For 18 crystals that contain cobalt, the density and formation energy were computed with LDA, using VASP. The results are given in the table.

| crystal | structure | density (g/cm³) | formation energy (eV/atom) |
|---|---|---|---|
| Co5Mo3 | R32 | 10.277 | 0.037 |
| Fe3CoNiPt | P3m1 | 11.815 | -0.006 |
| TaCo2Ag | P4/mmm | 13.198 | -0.010 |
| CoCu2Ag3Sn6 | P-3m1 | 8.742 | -0.039 |
| MnCoNiW | Fmmm | 13.142 | -0.046 |
| Co2RuSi | Heusler | 9.119 | -0.059 |
| CoNi6Pt7 | C2/m | 16.770 | -0.074 |
| CaHfCo5Ni5 | Cmm2 | 9.145 | -0.076 |
| CoAuSn2 | Imm2 | 10.958 | -0.165 |
| NbAl6Co | C2/m | 4.540 | -0.277 |
| Co4PtRuSi6 | I-42m | 7.505 | -0.412 |
| CoNiRu2Si8 | P2/m | 5.558 | -0.440 |
| Al8CoNi3 | C2/m | 4.309 | -0.452 |
| Co3Ni2Si10 | C2/m | 5.125 | -0.591 |
| Co3NiSi8 | Pm-3m | 5.143 | -0.602 |
| ScNbCo2Sb2 | R3m | 8.098 | -0.726 |
| CoP | Pnma | 6.857 | -0.778 |
| ZrHfCo4Si4 | Cmmm | 8.010 | -0.898 |

The density ranges from 4.309 g/cm³ for Al8CoNi3 to 16.770 g/cm³ for CoNi6Pt7. The formation energy and the density tend to go together in this table: a higher formation energy usually comes with a higher density. The trend does not hold for NbAl6Co and ScNbCo2Sb2. The formation energy is -0.277 eV/atom for NbAl6Co and -0.726 eV/atom for ScNbCo2Sb2, while the density is 4.540 g/cm³ and 8.098 g/cm³ respectively, so the density of NbAl6Co is lower. Of the crystals in the table, 3 contain platinum. Their mean density is 12.030 g/cm³, while the others average 8.148 g/cm³.